# Sheets that contain iodine: minimum direct gap and layer spacing

In this section we turn to 11 sheets that contain iodine, whose minimum direct gap and layer spacing were calculated with PBE+D3(BJ) using VASP 6.6.1 and are set out in the table below.

| crystal | form | minimum direct gap (eV) | layer spacing (Å) |
|---|---|---|---|
| InAgI4 | 3 layers | 0.681 | 6.728 |
| Li4I2O | 2 layers | 4.610 | 7.575 |
| ZrHfI2N2 | 3 layers | 1.826 | 10.405 |
| Sb2SeSI2 | 2 layers | 1.462 | 10.194 |
| BiI3 | 3 layers | 2.433 | 6.902 |
| YIO | 3 layers | 3.699 | 9.131 |
| Zn2PI | turned 180°, I over I | 0.705 | 7.037 |
| CuI | parallel, I over Cu | 1.866 | 7.110 |
| TeI | 2 layers | 0.697 | 7.507 |
| PbI2 | parallel, I over I | 2.644 | 7.880 |
| CdIBr | 2 layers | 2.197 | 6.581 |

The layer spacings range from 6.581 Å for CdIBr up to 10.405 Å for ZrHfI2N2. In this table the minimum direct gap does not follow the layer spacing in any evident manner. Although the layer spacing of Li4I2O (7.575 Å) is close to that of TeI (7.507 Å), the two are clearly apart in minimum direct gap, with 4.610 eV against 0.697 eV.